## Calculated effective hole mass and band gap of crystals that contain oxygen

For 14 crystals that contain oxygen, the table gives the effective hole mass and band gap. The calculations used BLYP as implemented in SIESTA 5.4.2. Structural relaxation had been done with PBEsol before these calculations. The mean atomic mass follows directly from the formula and was not calculated.

| crystal | structure | hole mass (mₑ) | mean atomic mass (u) | band gap (eV) |
|---|---|---|---|---|
| MgGeO3 | R-3 | 1.97 | 29 | 3.89 |
| Si2GeSnO8 | Imm2 | 1.43 | 31 | 2.54 |
| CaSc2ZrO6 | R32 | 0.82 | 32 | 3.23 |
| Li3La2YO6 | C2/m | 2.22 | 40 | 3.41 |
| Li2NbBiO6 | R-3 | 2.16 | 41 | 1.35 |
| BaSrTi2O6 | Fm-3m | 1.15 | 42 | 1.87 |
| La2ScAlO6 | I4/m | 1.09 | 45 | 3.67 |
| KLaZr2O6 | Amm2 | 1.44 | 46 | 3.23 |
| ScTaO4 | P-4m2 | 1.23 | 48 | 2.52 |
| SrNb2Sn3O9 | P-3m1 | 0.68 | 52 | 2.29 |
| HfSn3O8 | Pmmm | 1.61 | 55 | 1.43 |
| ZrHfO4 | Pc | 1.88 | 56 | 3.98 |
| SrCaHf2O6 | I-42m | 0.94 | 58 | 4.27 |
| HfSnO4 | P-4m2 | 1.77 | 60 | 1.88 |

At 2.22 mₑ, the effective hole mass of Li3La2YO6 is the largest in the set. The effective hole mass of SrNb2Sn3O9 is the smallest, at 0.68 mₑ. No clear relation between the mean atomic mass and the effective hole mass is apparent in these data.

Measured band gaps are usually larger than those calculated with BLYP.